For 20 films that contain silicon, we compute the work function and surface energy with PBE, using Quantum ESPRESSO, and collect the results in the table below.

| crystal | crystal structure | film | work function (eV) | surface energy (J/m²) |
|---|---|---|---|---|
| CaAlSi(11-20) | P-6m2 | 4.2 Å | 3.8 | 1.02 |
| TiSiGe(100) | Fdd2 | 3.7 Å | 4.0 | 1.56 |
| TiTaSi2(100) | Cmmm | 7.1 Å | 4.1 | 1.96 |
| ZrPtSi2(100) | Pmn2_1 | 8.2 Å | 4.1 | 1.14 |
| CrMoSiGe(001) | P2_1 | 14.5 Å | 4.2 | 2.19 |
| NiPdSiGe(010) | Pmc2_1 | 18.2 Å | 4.3 | 1.41 |
| PtSi4(101) | P4/nbm | 3.6 Å | 4.4 | 0.74 |
| TaWSi2Ge2(100) | C2/m | 4.1 Å | 4.4 | 1.57 |
| ZrPtSi(010) | Pnma | 7.8 Å | 4.4 | 2.25 |
| VReSi4(100) | C2/m | 7.7 Å | 4.5 | 2.30 |
| Ni2SiGe(100) | Pmn2_1 | 5.1 Å | 4.5 | 1.53 |
| CdCo2Si(110) | P4/mmm | 7.9 Å | 4.5 | 1.54 |
| TiMoSi2Ge2(110) | F222 | 4.2 Å | 4.6 | 1.18 |
| PdRuSi4(11-20) | R-3m | 6.0 Å | 4.6 | 1.15 |
| VCoSi(010) | Pnma | 5.3 Å | 4.7 | 2.95 |
| Ni3PdSiGe(010) | P2_1/m | 5.6 Å | 4.7 | 1.66 |
| Si6SnPb(11-20) | R3m | 12.3 Å | 4.8 | 0.76 |
| TiPtSi2(010) | Pmc2_1 | 6.6 Å | 4.8 | 1.49 |
| SiC(11-20) | R-3m | 7.7 Å | 4.8 | 2.42 |
| Pt2Si(100) | I4/mmm | 9.9 Å | 5.2 | 1.52 |

Sorting the crystals by work function does not bring the surface energy into any clear order.